The following values of minimum optical phonon frequency, volume per atom and estimated Vickers hardness were computed for 8 crystals of three elements. All calculations were performed with PET-OMat-S+D3(BJ) in UPET.

```
crystal          min. optical phonon at Γ (cm⁻¹)  volume per atom (Å³)  estimated Vickers hardness (GPa)
InAlSb2 (P-4m2)                            40.81                  31.9                               3.3
In8As5P3 (Pm)                              34.31                  27.4                               4.1
GaAlSb2 (Cm)                               42.35                  29.0                               4.4
Al3SbAs2 (P3m1)                            49.70                  24.8                               5.2
Al5As4P (Cm)                               79.35                  22.2                               6.1
Al2AsP (Pmn2_1)                            83.09                  21.5                               6.4
Ge3Sn3N8 (R3)                              86.50                  13.2                               8.0
GaAlN2 (P3m1)                             182.44                  11.0                              17.7
```

The minimum optical phonon frequency ranges from 34.31 cm⁻¹ for In8As5P3 to 182.44 cm⁻¹ for GaAlN2. Crystals with a higher minimum optical phonon frequency are generally found to have a higher estimated Vickers hardness as well, although the trend is not followed in every case. The trend does not hold for InAlSb2 and In8As5P3: although InAlSb2 has the higher minimum optical phonon frequency of the two (40.81 cm⁻¹ against 34.31 cm⁻¹), its estimated Vickers hardness of 3.3 GPa is lower than the 4.1 GPa of In8As5P3. For the 3 crystals that contain antimony, the minimum optical phonon frequency averages 44.29 cm⁻¹. The remaining crystals average 93.14 cm⁻¹.